Computed maximum atomic spin moment, distance to the site's neighbours and change in volume per atom for point defects in crystals that contain silicon

We calculate the maximum atomic spin moment, distance to the site's neighbours and change in volume per atom of 11 point defects in crystals that contain silicon with HISS, using the unnamed code, and collect the values in the table below.

| crystal | crystal structure | defect | max. spin moment of an atom (μB) | mean distance to neighbours (Å) | change in volume (%) |
|---|---|---|---|---|---|
| FeCo2Si | Heusler | Sn-doped, cell of 32 atoms | 3.4 | 2.5246 | 2.65 |
| BaSi2 | P4_332 | Al-doped, cell of 48 atoms | 0.2 | 2.5052 | 0.62 |
| BeAg2SiS4 | I-4 | Sb-doped, cell of 40 atoms | 0.1 | 2.4727 | 2.72 |
| CdSiP2 | I-42d | Fe-doped, cell of 40 atoms | 3.6 | 2.4492 | -0.81 |
| SiO2 | I-42d | Br-doped, cell of 24 atoms | 0.1 | 2.3945 | 6.52 |
| HfSiO4 | I4_1/amd | 12.5% V | 1.0 | 2.0933 | -1.59 |
| CaSiO3 | cubic perovskite | Bi-doped, cell of 40 atoms | 0.3 | 2.0282 | 8.87 |
| CdSiSnO5 | C2/c | In-doped, cell of 32 atoms | 0.5 | 1.9975 | 3.76 |
| Si2N2O | Cmc2_1 | Co-doped, cell of 40 atoms | 3.0 | 1.8500 | 1.81 |
| Mg2SiO4 | P-3m1 | Ga-doped, cell of 42 atoms | 0.3 | 1.8272 | 1.26 |
| Si3N4 | P6_3/m | Mn-doped, cell of 42 atoms | 2.6 | 1.8186 | 1.01 |

The distance to the site's neighbours does not follow the maximum atomic spin moment in any clear way here.